Minimum direct gaps for a set of crystals that contain germanium

For 6 crystals that contain germanium we calculated the minimum direct gaps with rSCAN, using VASP, and collected the results in the table below. All crystal structures were first relaxed with rev-vdW-DF2, and the calculations were then done on those structures. No calculation went into the mean atomic mass. It is derived from the formula of each crystal.

\begin{tabular}{lrr}
\hline
crystal & mean atomic mass (u) & minimum direct gap (eV) \\
\hline
TiGeO3 (R-3) & 34 & 1.625 \\
AlGe2SbSe5 (P3m1) & 77 & 0.664 \\
GeSb2Te2Se2 (R3m) & 104 & 0.527 \\
GeBiSbTe4 (R3m) & 131 & 0.457 \\
GeBi2Te4 (R3m) & 143 & 0.417 \\
ScGeSbTe4 (R3m) & 107 & 0.264 \\
\hline
\end{tabular}

As a rule, the minimum direct gap is smaller where the mean atomic mass is higher. This is a tendency, not a strict law. GeBiSbTe4 and ScGeSbTe4 are an example where the tendency fails: the mean atomic mass of GeBiSbTe4 is higher (131 u against 107 u), and still its minimum direct gap, 0.457 eV, is larger than the 0.264 eV found for ScGeSbTe4.